Crystals of space group P4/mmm that contain oxygen: calculated band gaps

We compute the band gaps of 13 crystals of space group P4/mmm that contain oxygen with BLYP, using Quantum ESPRESSO, and collect the results in the table below. We relax all crystal structures with r2SCAN before these calculations. We obtain the mean atomic mass from the chemical formula, not from the calculations.

| crystal | mean atomic mass (u) | band gap (eV) |
|---|---|---|
| Ba3Sr5Ti8O24 | 40 | 1.88 |
| Ca2ScNbO6 | 31 | 1.47 |
| Sr2ScNbO6 | 41 | 0.86 |
| Ba2ScNbO6 | 51 | 0.63 |
| WMoO6 | 47 | 0.00 |
| ScNbPb2O6 | 65 | 1.55 |
| Sr2ScTaO6 | 50 | 1.45 |
| ScTaPb2O6 | 74 | 2.19 |
| Ca2ScTaO6 | 40 | 2.09 |
| BaSrZr2O6 | 50 | 3.36 |
| ReMoO6 | 47 | 0.00 |
| BaAl2SnO6 | 41 | 0.00 |
| Ca6SiSnO2 | 42 | 0.00 |

No systematic connection between mean atomic mass and band gap appears in these data. Whether all of these crystals can be prepared remains open from such calculations, since some exist only on paper.